## Computed net spin moment per atom, work function, density of states near the Fermi level and surface energy of selected films with (110) faces that contain nickel

The table below lists the net spin moment per atom, work function, density of states near the Fermi level and surface energy of 6 films with (110) faces that contain nickel, all calculated with PBE in GPAW.

| crystal | crystal structure | film | net moment per atom (μB) | work function (eV) | DOS within 0.2 eV of the Fermi level (states/eV per atom) | surface energy (J/m²) |
|---|---|---|---|---|---|---|
| Fe4Ni3(110) | C2/m | 7.9 Å | 1.81 | 4.65 | 1.062 | 2.16 |
| CoNiCu(110) | I4mm | 7.1 Å | 0.79 | 4.66 | 1.112 | 2.05 |
| FeCoNi2(110) | Pmm2 | 4.1 Å | 1.54 | 4.93 | 1.111 | 1.96 |
| MnNi(110) | CsCl type | 4.1 Å | 2.25 | 4.42 | 0.640 | 1.74 |
| MnNiAs(110) | half-Heusler | 4.0 Å | 1.38 | 4.32 | 0.673 | 1.26 |
| ZnFeNiSn(110) | P4mm | 4.3 Å | 0.65 | 4.38 | 0.803 | 0.70 |

In most cases a larger work function goes with a higher density of states near the Fermi level. One exception concerns FeCoNi2(110) and CoNiCu(110). The work function is larger for FeCoNi2(110) (4.93 eV) than for CoNiCu(110) (4.66 eV), while the density of states near the Fermi level of FeCoNi2(110), at 1.111 states/eV per atom, is lower than that of CoNiCu(110), at 1.112 states/eV per atom.